# Density of states near the Fermi level, density and maximum atomic spin moment computed for crystals that contain tin

For 20 crystals that contain tin, the density of states near the Fermi level, density and maximum atomic spin moment were calculated with PBEsol in VASP and are given in the table.

| crystal | structure | DOS within 0.2 eV of the Fermi level (states/eV per atom) | density (g/cm³) | max. spin moment of an atom (μB) |
|---|---|---|---|---|
| TbSnAs | P-6m2 | 3.005 | 8.0 | 5.61 |
| ErHgSn | half-Heusler | 2.929 | 10.1 | 2.33 |
| SmFeNiSn2 | I-4m2 | 2.592 | 8.2 | 5.44 |
| NdCuSn | P6_3mc | 2.506 | 8.1 | 3.03 |
| HoAuSn | half-Heusler | 2.039 | 10.8 | 3.58 |
| Ni2MoSn | Heusler | 1.102 | 9.9 | 0.75 |
| Pt2Re2SnSb | R3m | 1.089 | 14.4 | 1.39 |
| SrFeSnBi | I4/mmm | 1.066 | 7.4 | 2.27 |
| Mn3Rh3Sn2 | P4mm | 1.011 | 10.1 | 2.97 |
| InCo3Au3Sn | Pmm2 | 0.814 | 12.3 | 1.87 |
| Mn4Sn2CN | P-3m1 | 0.806 | 8.3 | 1.96 |
| CoCu2Sn | Heusler | 0.785 | 9.5 | 0.80 |
| MnCoSn | P6_3/mmc | 0.773 | 9.2 | 2.93 |
| MnNiRhSn | F-43m | 0.737 | 9.8 | 3.58 |
| VGe2Sn | P-4m2 | 0.724 | 5.2 | 0.95 |
| SrRu2SnO6 | Imm2 | 0.644 | 7.1 | 0.74 |
| Fe3Sn2 | R-3m | 0.559 | 8.7 | 2.06 |
| Gd2AuSn4 | P-4m2 | 0.515 | 9.2 | 6.79 |
| MnSnAsN | P3m1 | 0.451 | 6.1 | 2.74 |
| MnAg2Sn | Heusler | 0.335 | 9.1 | 3.87 |

For these crystals, the density of states near the Fermi level shows no clear dependence on the maximum atomic spin moment. The largest maximum atomic spin moment in the table is found for Gd2AuSn4 (6.79 μB), the smallest for SrRu2SnO6 (0.74 μB). The 3 crystals that contain gold have a mean maximum atomic spin moment of 4.08 μB, the others one of 2.55 μB.